**Maximum zone-centre phonon frequency without LO shift, density and minimum optical phonon frequency for a set of crystals that contain lead**

The table below lists the maximum zone-centre phonon frequency without LO shift, density and minimum optical phonon frequency of 12 crystals that contain lead, calculated with MACE-MPA-0 in MACE.

```
crystal      structure  max. phonon at Γ, no LO shift (cm⁻¹)  density (g/cm³)  min. optical phonon at Γ (cm⁻¹)
Si5PbN8             Pm                                   922            4.707                             52.0
Ti3Pb2O8          C2/m                                   651            6.208                             38.4
SiGe2Pb3          P3m1                                   252            7.027                             25.4
Pb5Te4Se          R-3m                                   151            7.861                             24.5
Zn3PbTe2Se2         Pm                                   197            5.649                             15.3
CrMoPb2O8        I-4m2                                   874            5.475                             12.3
TiSnPb2O6         Imm2                                   721            8.245                            -42.0
ZrRuPb2O6         I4/m                                   713            8.543                            -53.2
HfTiPb2O6         I4/m                                   763            9.159                            -74.7
Sr2ZrPbO6       P4/mmm                                   701            6.210                            -93.0
SrHf2PbO6         I4mm                                   788            8.596                           -110.9
Hg2PbS3          P-3m1                                   221            8.381                           -112.2
```

The density ranges from 4.707 g/cm³ for Si5PbN8 to 9.159 g/cm³ for HfTiPb2O6. In most cases, a crystal with a higher density has a lower minimum optical phonon frequency. SiGe2Pb3 and CrMoPb2O8 run against this tendency. SiGe2Pb3 has the higher density of the two (7.027 g/cm³ against 5.475 g/cm³), yet its minimum optical phonon frequency is higher (25.4 cm⁻¹ against 12.3 cm⁻¹). For TiSnPb2O6 and Hg2PbS3 the density is 8.245 g/cm³ and 8.381 g/cm³, nearly equal, whereas the minimum optical phonon frequency is clearly different, -42.0 cm⁻¹ and -112.2 cm⁻¹. Any negative frequency in the phonon table corresponds to an imaginary frequency and signals that the structure, as currently arranged, is not stable. Calculations of this kind do not establish whether all of these crystals can be made, and some of them exist only on paper.